Calculated density and volume per atom for 10 crystals of space group P-62m (PBE, the unnamed code). The mean atomic mass is not a calculated result but follows from the formula.

| crystal | density (g/cm³) | volume per atom (Å³) | mean atomic mass (u) |
|---|---|---|---|
| SiCl5 | 1.7 | 33.8 | 34.22 |
| Mg | 1.3 | 30.8 | 24.30 |
| Bi3Te2S | 8.3 | 30.3 | 152.37 |
| Si5Ge2 | 2.8 | 23.9 | 40.81 |
| Ti3Al | 3.2 | 21.9 | 42.65 |
| SiGe3 | 4.8 | 21.1 | 61.49 |
| Si5Ge | 3.8 | 15.4 | 35.51 |
| W3N2 | 13.2 | 14.6 | 115.91 |
| TaRu5 | 13.1 | 14.5 | 114.38 |
| PtB10 | 4.5 | 10.2 | 27.56 |

The largest volume per atom in the table is that of SiCl5 (33.8 Å³), the smallest that of PtB10 (10.2 Å³). In crystals whose volume per atom is larger, the density is mostly lower.

Bi3Te2S goes against this: its volume per atom is larger than that of Si5Ge (30.3 Å³ against 15.4 Å³), yet its density of 8.3 g/cm³ is higher than the 3.8 g/cm³ of Si5Ge. Density is mean atomic mass over volume per atom. Bi3Te2S takes up more room per atom than Si5Ge, but its atoms are heavier on average (152.37 u against 35.51 u), and that is why it comes out denser.